# Crystals of space group P3m1 that contain tin: elastic constant C33, Poisson's ratio and elastic constant C12

Calculations with PBEsol in VASP 6.6.1 gave elastic constant C33, Poisson's ratio and elastic constant C12 for 10 crystals of space group P3m1 that contain tin, as tabulated below.

```
crystal    C33 (GPa)  Poisson's ratio  C12 (GPa)
GaAuPdSn         134             0.43      107.1
CdSnSb2           70             0.38       43.1
ZnCdNiSn         148             0.37       54.9
CdSnPbSe3         81             0.32       43.2
ZnSnN2           241             0.31      113.0
GeSn             101             0.29       36.5
Si7Sn            188             0.27       63.1
SiGe4Sn          133             0.24       38.7
Si3Ge2Sn         156             0.23       39.7
SrGaSnH           54             0.20       29.2
```

In most pairs of crystals, the one with the higher elastic constant C33 also has the higher elastic constant C12. The tendency does not hold for GeSn and CdSnSb2. With elastic constant C33 values of 101 GPa and 70 GPa, the elastic constant C12 of GeSn is lower: 36.5 GPa against 43.1 GPa.

Of all entries, ZnSnN2 shows the highest elastic constant C33 and SrGaSnH the lowest: 241 GPa against 54 GPa. GaAuPdSn (elastic constant C33 134 GPa, elastic constant C12 107.1 GPa) and SiGe4Sn (elastic constant C33 133 GPa, elastic constant C12 38.7 GPa) match closely in elastic constant C33 but not in elastic constant C12.